## Results for crystals of space group R-3 that contain selenium: Poisson's ratio, Debye temperature and mean nearest-neighbour distance

For each of 7 crystals of space group R-3 that contain selenium, the table gives the Poisson's ratio, Debye temperature and mean nearest-neighbour distance as calculated with PBEsol in VASP.

| crystal | Poisson's ratio | elastic Debye temperature (K) | mean nearest-neighbour distance (Å) |
|---|---|---|---|
| Mg6WSeO12 | 0.2725 | 608.66 | 1.9090 |
| Mg6TeSeO12 | 0.2657 | 632.72 | 1.9152 |
| MgSiSe3 | 0.2964 | 317.56 | 2.4951 |
| MgTiSe3 | 0.3145 | 286.65 | 2.5588 |
| MgGeSe3 | 0.3444 | 246.56 | 2.5657 |
| MgHfSe3 | 0.3051 | 250.66 | 2.6367 |
| MgSnSe3 | 0.3390 | 233.07 | 2.6554 |

Where the Debye temperature is higher, the mean nearest-neighbour distance is mostly smaller. The tendency does not hold for Mg6TeSeO12 and Mg6WSeO12. With 632.72 K against 608.66 K, Mg6TeSeO12 has the higher Debye temperature, but its mean nearest-neighbour distance, 1.9152 Å, is larger than that of Mg6WSeO12, 1.9090 Å. Along MgSiSe3 2.4951 Å, MgGeSe3 2.5657 Å, MgSnSe3 2.6554 Å, where one element moves down its group, the mean nearest-neighbour distance rises step by step. In this set, MgSnSe3 has the largest mean nearest-neighbour distance and Mg6WSeO12 the smallest mean nearest-neighbour distance, with values of 2.6554 Å and 1.9090 Å.